## Computed electron affinity and band gap of films with (001) faces that contain oxygen

For this part of the report, 12 films with (001) faces that contain oxygen were calculated with r2SCAN in VASP, and their electron affinity and band gap are given in the table. All crystals had first been relaxed with PBEsol, and these structures were then used for the calculations.

```
crystal,crystal structure,film,electron affinity (eV),band gap (eV)
CrO2(001),P4_2/mnm,5.8 Å,5.7,1.03
Mg4Sb2O(001),I4/mmm,21.6 Å,4.2,0.15
YNbO4(001),P2/c,10.5 Å,3.6,3.87
SrO(001),rock salt,15.4 Å,0.7,2.98
TaNO(001),C2/m,6.4 Å,3.9,2.30
AlPO4(001),P2_1,4.5 Å,2.3,6.40
HfTiO4(001),P2/c,10.1 Å,3.6,2.63
SnO2(001),rutile,8.0 Å,5.7,1.00
MgO(001),rock salt,16.8 Å,1.1,4.35
ZrO2(001),rutile,6.5 Å,2.3,4.50
MgHfTiO5(001),C2/m,10.1 Å,3.7,2.19
Li2CO3(001),C2/c,5.6 Å,0.6,5.77
```

I found that a larger electron affinity usually went together with a smaller band gap. An exception to this was AlPO4(001): its electron affinity (2.3 eV) was larger than that of SrO(001) (0.7 eV), but its band gap (6.40 eV) was larger than that of SrO(001) (2.98 eV).